## Band gap and effective hole mass for crystals that contain bromine

This table gives the band gap and effective hole mass of 6 crystals that contain bromine. The values come from LDA calculations run in GPAW with local orbitals. The crystal structures had been relaxed with PBE+D3(BJ) before these calculations. The mean atomic mass follows directly from the formula of each crystal.

```
crystal             mean atomic mass (u)  band gap (eV)  hole mass (mₑ)
LiAlBr4 (Cmmm)                     58.92            2.1            1.06
LiGaBr4 (Cmmm)                     66.05            0.8            1.06
LiInBr4 (Cmmm)                     73.56            1.1            1.17
LiScBr4 (Cmmm)                     61.92            1.8            1.22
LiSbBr2F2 (Pmn2_1)                 54.42            2.6            1.38
BeBrCl (Pbam)                      41.46            5.3            2.15
```

Crystals with a larger effective hole mass mostly have a larger band gap as well. This is a tendency, and exceptions occur. LiInBr4 and LiAlBr4 form an exception. The effective hole mass of LiInBr4 is 1.17 mₑ, against 1.06 mₑ for LiAlBr4. The band gap of LiInBr4 is 1.1 eV, which is smaller than the 2.1 eV of LiAlBr4.